The following 9 crystals that contain molybdenum are shown with minimum direct gaps. The calculations used revTPSS and were run in VASP. All calculations start from structures relaxed with rev-vdW-DF2. The mean atomic mass is fixed by the formula. It is not an output of the calculations.

| crystal | structure | mean atomic mass (u) | minimum direct gap (eV) |
|---|---|---|---|
| MoSe2 | P6_3/mmc | 84.6 | 1.42 |
| WMoO6 | Amm2 | 47.0 | 0.94 |
| WMoTe4 | P-6m2 | 131.7 | 0.93 |
| WMoO6 | P2_1/m | 47.0 | 2.03 |
| MoTeSe | Pm | 100.8 | 0.85 |
| WMoTe4 | Pmma | 131.7 | 0.82 |
| WMo3Te8 | Imm2 | 124.4 | 0.94 |
| CrMoO6 | P2_1/m | 30.5 | 1.73 |
| WMoS4 | P-6m2 | 68.0 | 1.51 |

At 2.03 eV, the minimum direct gap of WMoO6 (P2_1/m) is the largest here. The minimum direct gap of WMoTe4 (Pmma), 0.82 eV, is the smallest. A higher mean atomic mass goes with a smaller minimum direct gap in most cases here. One exception is MoSe2 against WMoO6 (Amm2). MoSe2 has the higher mean atomic mass (84.6 u against 47.0 u), but its minimum direct gap is larger: 1.42 eV against 0.94 eV. Averaged over the 4 crystals that contain tellurium, the minimum direct gap is 0.89 eV. For the others it is 1.53 eV.